## Films that contain oxygen: band gap and ionisation energy

I ran 8 films that contain oxygen through VASP 6.6.1 at the SCAN+rVV10 level. The table gives their band gap and ionisation energy. Before these runs, the structures were relaxed with a different method, HSE06.

| crystal | crystal structure | film | band gap (eV) | ionisation energy (eV) |
|---|---|---|---|---|
| LaBiO4(001) | C2/c | 10.3 Å | 1.2 | 5.990 |
| GeO2(101) | P4_12_12 | 4.1 Å | 4.1 | 8.701 |
| Bi2SeO6(110) | Ccce | 8.0 Å | 3.0 | 6.973 |
| Sr2ScBiO6(11-20) | R-3 | 11.6 Å | 1.8 | 6.227 |
| Ca2PtO4(100) | Pbam | 5.7 Å | 0.4 | 4.149 |
| ZnGeO3(001) | Pnma | 10.0 Å | 1.9 | 7.345 |
| TaGaO4(001) | P2/c | 7.4 Å | 3.4 | 7.116 |
| CaSnO3(11-20) | R-3 | 11.0 Å | 2.8 | 6.558 |

If you sort by band gap, the ionisation energy mostly rises along with it. A larger band gap tends to mean a higher ionisation energy. Bi2SeO6(110) and ZnGeO3(001) go against this. Bi2SeO6(110) has the larger band gap of the two (3.0 eV against 1.9 eV), but its ionisation energy is lower: 6.973 eV against 7.345 eV.